Calculations with r2SCAN in VASP 6.6.1 gave the degree of spin polarisation near the Fermi level, net spin moment per atom and density of states near the Fermi level of 7 crystals of space group P4mm, which are listed here. Structural relaxation preceded these calculations and was carried out with PBEsol. Unlike the other columns, the mean atomic mass follows directly from the formula.

| crystal | degree of spin polarisation (%) | net moment per atom (μB) | DOS within 0.2 eV of the Fermi level (states/eV per atom) | mean atomic mass (u) |
|---|---|---|---|---|
| Mn2Au2SbAs | 5 | 0.0 | 0.4 | 116.75 |
| Co3NiPtRu5 | 8 | 0.5 | 1.1 | 93.59 |
| Ti2Ta2Co5Ni | 16 | 0.6 | 0.8 | 81.10 |
| CdFePtPb | 61 | 0.7 | 0.7 | 142.63 |
| Zn2Fe3Co3C2 | 45 | 1.0 | 0.7 | 49.91 |
| Mn3Ir3Sn2 | 40 | 1.3 | 0.6 | 122.36 |
| ZnCrFeNi | 40 | 1.8 | 0.7 | 57.98 |

- ZnCrFeNi shows the largest net spin moment per atom, 1.8 μB, while Mn2Au2SbAs shows the smallest net spin moment per atom, 0.0 μB.
- As a rule, though with exceptions, the crystals with a higher degree of spin polarisation near the Fermi level also have a larger net spin moment per atom.
- CdFePtPb and ZnCrFeNi run against this tendency: CdFePtPb has the higher degree of spin polarisation near the Fermi level (61 % against 40 %), yet its net spin moment per atom is smaller (0.7 μB against 1.8 μB).
- Crystals that contain iron, 3 in number, average a net spin moment per atom of 1.2 μB. The rest average 0.6 μB.